The Fermi velocities of 8 crystals of space group R-3m are tabulated below. I obtained them from calculations with RPBE, carried out in SIESTA 5.4.2. The geometries come from an earlier relaxation with PBE. Unlike the calculated columns, the mean atomic mass needs nothing beyond the formula.

| crystal | mean atomic mass (u) | mean Fermi velocity (×10⁵ m/s) |
|---|---|---|
| CoPdO2 | 49 | 3.75 |
| TaMoC2 | 75 | 5.62 |
| ScVC2 | 30 | 4.13 |
| TaWC2 | 97 | 7.34 |
| In2TeC | 92 | 8.03 |
| TaVC2 | 64 | 4.86 |
| Nb2SiC | 56 | 4.70 |
| InPb | 161 | 11.88 |

I see a tendency for the mean atomic mass to follow the Fermi velocity: where the Fermi velocity is higher, the mean atomic mass is mostly higher too. Not every crystal fits. Compared with CoPdO2, ScVC2 has a higher Fermi velocity (4.13 ×10⁵ m/s versus 3.75 ×10⁵ m/s) but a lower mean atomic mass (30 u versus 49 u). InPb has the highest Fermi velocity in the table, at 11.88 ×10⁵ m/s, and CoPdO2 the lowest Fermi velocity, at 3.75 ×10⁵ m/s.